Band gap, electron affinity, surface energy and mean nearest-neighbour distance of films with (110) faces

For 8 films with (110) faces, band gap, electron affinity, surface energy and mean nearest-neighbour distance were calculated with PBE, using GPAW. The results are collected below.

| crystal | crystal structure | film | band gap (eV) | electron affinity (eV) | surface energy (J/m²) | mean nearest-neighbour distance (Å) |
|---|---|---|---|---|---|---|
| AlCuTe2(110) | I-42d | 6.5 Å | 0.29 | 4.8 | 0.28 | 2.58 |
| MgSe(110) | rock salt | 3.9 Å | 1.77 | 3.5 | 0.46 | 2.52 |
| CdGeAs2(110) | I-42d | 6.4 Å | 0.47 | 4.6 | 0.48 | 2.49 |
| BaSe(110) | rock salt | 14.1 Å | 1.71 | 2.2 | 0.59 | 3.22 |
| AlAs(110) | zinc blende | 10.1 Å | 0.81 | 4.5 | 0.72 | 2.46 |
| Al3PN2(110) | Cmc2_1 | 5.0 Å | 1.95 | 3.9 | 1.16 | 1.94 |
| SiO2(110) | I-4 | 6.3 Å | 3.47 | 4.7 | 1.56 | 1.60 |
| AlN(110) | zinc blende | 6.2 Å | 2.44 | 3.3 | 2.20 | 1.84 |

In general, the band gap increases with the surface energy, though not in every case. The trend does not always hold. AlAs(110) has a higher surface energy than MgSe(110) (0.72 J/m² against 0.46 J/m²), yet its band gap is smaller: 0.81 eV compared with 1.77 eV. SiO2(110) and AlCuTe2(110) mark the two ends of the range in band gap, with 3.47 eV and 0.29 eV.